## Volume per atom and density in a set of crystals of three elements

The table below lists the volume per atom and density of 17 crystals of three elements, as calculated with SevenNet-0 in SevenNet 0.13.0. Unlike the other columns, the mean atomic mass is not calculated but taken from the formula.

| crystal | structure | volume per atom (Å³) | density (g/cm³) | mean atomic mass (u) |
|---|---|---|---|---|
| AlCoNi | half-Heusler | 13.7 | 5.8 | 48.2 |
| MgCdO2 | P-4m2 | 14.5 | 4.8 | 42.2 |
| TiSnO4 | P-3m1 | 27.2 | 2.3 | 38.4 |
| Hf3SiO8 | Cmmm | 11.5 | 8.3 | 57.6 |
| TiAl3O6 | R3 | 9.3 | 4.0 | 22.5 |
| Ca6ZrO8 | Fm-3m | 14.9 | 3.4 | 30.6 |
| Mg2Zn3O5 | Cm | 12.4 | 4.4 | 32.5 |
| Mg5HgO6 | C2/m | 10.6 | 5.4 | 34.8 |
| TaNbN2 | P-62m | 11.0 | 11.4 | 75.5 |
| LaCuTe2 | R-3m | 28.5 | 6.7 | 114.4 |
| Ta2NbC3 | I4/mmm | 11.3 | 12.0 | 81.8 |
| SrZn2Sb2 | P-3m1 | 28.0 | 5.5 | 92.4 |
| Al4Ni3Pt | Cmmm | 12.7 | 7.8 | 59.9 |
| NiPdSn2 | P-3m1 | 19.3 | 8.7 | 100.6 |
| Hf3SnO8 | Amm2 | 11.5 | 9.4 | 65.2 |
| Sc3InN4 | Cmmm | 11.8 | 5.4 | 38.2 |
| Si7SnC8 | Cm | 11.2 | 3.8 | 25.7 |

As the mean atomic mass increases, the density mostly increases too. Not every pair follows this pattern. For LaCuTe2 the mean atomic mass is 114.4 u and for TaNbN2 it is 75.5 u, so LaCuTe2 has the higher mean atomic mass, yet the density of LaCuTe2, 6.7 g/cm³, is lower than the 11.4 g/cm³ of TaNbN2. Its atoms taking up more room (28.5 Å³ against 11.0 Å³), LaCuTe2 is the less dense of the two, even though its atoms are heavier than those of TaNbN2. A further exception is found when SrZn2Sb2 is compared with Hf3SiO8: SrZn2Sb2 has the higher mean atomic mass (92.4 u against 57.6 u), yet its density is lower than that of Hf3SiO8 (5.5 g/cm³ against 8.3 g/cm³). The lower density of SrZn2Sb2 despite its heavier atoms is explained by its larger volume per atom, 28.0 Å³ compared with 11.5 Å³ for Hf3SiO8.